This table holds calculated mean nearest-neighbour distance and formation energy for 10 crystals of space group Im-3m. The method was PET-OMat-S, run in UPET.

| crystal | mean nearest-neighbour distance (Å) | formation energy (eV/atom) |
|---|---|---|
| Al4NiRu3 | 2.58 | -0.686 |
| Al3Ni4Pt | 2.53 | -0.565 |
| Zn4CuRe3 | 2.63 | 0.449 |
| FeAu7 | 2.83 | 0.108 |
| Zn4Cr3Cu | 2.64 | 0.224 |
| Fe4Co3Ni | 2.46 | -0.017 |
| Fe4Co3Pd | 2.51 | 0.038 |
| Fe4Co3Pt | 2.52 | -0.030 |
| W3Mo5 | 2.75 | -0.010 |
| LiMg3Ag4 | 2.86 | -0.250 |

The mean nearest-neighbour distance ranges from 2.46 Å for Fe4Co3Ni to 2.86 Å for LiMg3Ag4. No clear trend links the formation energy to the mean nearest-neighbour distance in these crystals.